# Films with (100) faces: calculated work function and density of states near the Fermi level

For 6 films with (100) faces I computed work function and density of states near the Fermi level at the PW91 level in SIESTA 5.4.2. The table gives the values. The geometries had been relaxed with LDA before I ran these calculations.

```
crystal        crystal structure    film  work function (eV)  DOS within 0.2 eV of the Fermi level (states/eV per atom)
Si2Ge3C(100)                Imm2   5.5 Å                 4.8                                                      0.381
NiPtSiGe(100)               P2_1  10.8 Å                 4.7                                                      0.389
NiCu4(100)                  C2/m   7.1 Å                 4.5                                                      0.514
TiTaSi4(100)                Pmma   7.1 Å                 4.3                                                      0.419
La3Sn7(100)                 Cmmm   6.8 Å                 3.5                                                      0.596
Zr6CN5(100)                 C2/m   4.8 Å                 2.4                                                      0.452
```

On the whole, a larger work function goes with a lower density of states near the Fermi level in this table. This does not hold for NiCu4(100) and TiTaSi4(100). Although NiCu4(100) has the larger work function (4.5 eV against 4.3 eV), its density of states near the Fermi level of 0.514 states/eV per atom is higher than that of TiTaSi4(100), 0.419 states/eV per atom. I find the highest density of states near the Fermi level for La3Sn7(100) (0.596 states/eV per atom) and the lowest for Si2Ge3C(100) (0.381 states/eV per atom).